Values of formation energy and bulk modulus are given for 11 crystals that contain selenium. All were obtained from PET-OMAD-S+D3(BJ) calculations performed with UPET.

| crystal | structure | formation energy (eV/atom) | bulk modulus (GPa) |
|---|---|---|---|
| Mg6TeSe3S2 | P3m1 | -1.1902 | 49.6 |
| Zn5Te2Se2S | R3m | -0.4980 | 63.0 |
| W2Mo2Te5SeS2 | Pm | -0.3984 | 67.6 |
| Bi4Sb4Te6Se3S3 | Pm | -0.2852 | 48.0 |
| Mo4Te3Se2S3 | Pm | -0.6662 | 70.0 |
| Zn6Te2Se3S | C2 | -0.5301 | 64.1 |
| Mo4TeSe4S3 | Pm | -0.7821 | 74.5 |
| LiGaSeS | P2/c | -0.9286 | 60.5 |
| BaSeS | Cc | -1.4891 | 35.5 |
| Bi2TeSe | P3m1 | -0.2534 | 48.3 |
| MgZn2SeS2 | P3m1 | -0.9730 | 68.1 |

Among the crystals listed, the formation energy gives no clear indication of the bulk modulus. The bulk modulus is highest for Mo4TeSe4S3, at 74.5 GPa, and lowest for BaSeS, at 35.5 GPa. For the 3 crystals that contain molybdenum, the bulk modulus averages 70.7 GPa. The remaining crystals average 54.6 GPa.